The table below lists the formation energy, mean nearest-neighbour distance and band gap of 11 crystals that contain oxygen, as calculated with PBE in Quantum ESPRESSO 7.5. Calculations at the PBE level usually yield smaller band gaps than experiment.

| crystal | structure | formation energy (eV/atom) | mean nearest-neighbour distance (Å) | band gap (eV) |
|---|---|---|---|---|
| ZrO2 | P4_2/nmc | -3.402 | 2.08 | 4.041 |
| LuNbO4 | P2/c | -3.177 | 1.96 | 3.413 |
| Sr2TiSnO6 | Fm-3m | -2.652 | 2.15 | 3.085 |
| Y3NbO7 | Cmmm | -3.310 | 2.10 | 2.727 |
| Sr3SnO | Pm-3m | -1.512 | 2.80 | 0.000 |
| TiCr3O6 | R3 | -2.189 | 1.97 | 0.000 |
| Sr4ZrHf2NbO12 | I4/mmm | -3.165 | 2.22 | 0.000 |
| NaLiTi4O6 | P-3m1 | -2.469 | 2.12 | 0.000 |
| ZrHf2NbO8 | Pmm2 | -3.154 | 2.06 | 0.000 |
| NbRuPb2O6 | I4/m | -1.570 | 2.15 | 0.000 |
| V2O5 | I4/mmm | -2.118 | 1.79 | 0.000 |

On the whole, where the formation energy was higher, the band gap was smaller. Compared with Sr4ZrHf2NbO12, Sr2TiSnO6 had a higher formation energy, -2.652 eV/atom against -3.165 eV/atom, and yet a larger band gap, 3.085 eV against 0.000 eV, contrary to the tendency. No crystal in the table exceeded Sr3SnO in formation energy (-1.512 eV/atom), and none fell below ZrO2 (-3.402 eV/atom).